Mean nearest-neighbour distance and density of states near the Fermi level computed for a set of crystals of space group P6/mmm

This table collects calculated mean nearest-neighbour distance and density of states near the Fermi level for 8 crystals of space group P6/mmm, obtained with rev-vdW-DF2 in VASP 6.6.1.

```
crystal  mean nearest-neighbour distance (Å)  DOS within 0.2 eV of the Fermi level (states/eV per atom)
BaGa2                                 2.8986                                                      0.661
SrGa2                                 2.8105                                                      0.450
NbAu2                                 2.7135                                                      0.343
InNi                                  2.6317                                                      0.503
HfSi2                                 2.5279                                                      0.533
ZrB2                                  2.0651                                                      0.104
HfB2                                  2.0428                                                      0.101
TiB2                                  1.9558                                                      0.135
```

In general, the density of states near the Fermi level is higher where the mean nearest-neighbour distance is larger. Compared with HfSi2, SrGa2 goes against the tendency. Its mean nearest-neighbour distance is larger (2.8105 Å against 2.5279 Å), but its density of states near the Fermi level is lower (0.450 states/eV per atom against 0.533 states/eV per atom). Averaged over the 3 crystals that contain boron, the density of states near the Fermi level is 0.113 states/eV per atom. The remaining crystals average 0.498 states/eV per atom. The density of states near the Fermi level ranges from 0.101 states/eV per atom for HfB2 to 0.661 states/eV per atom for BaGa2.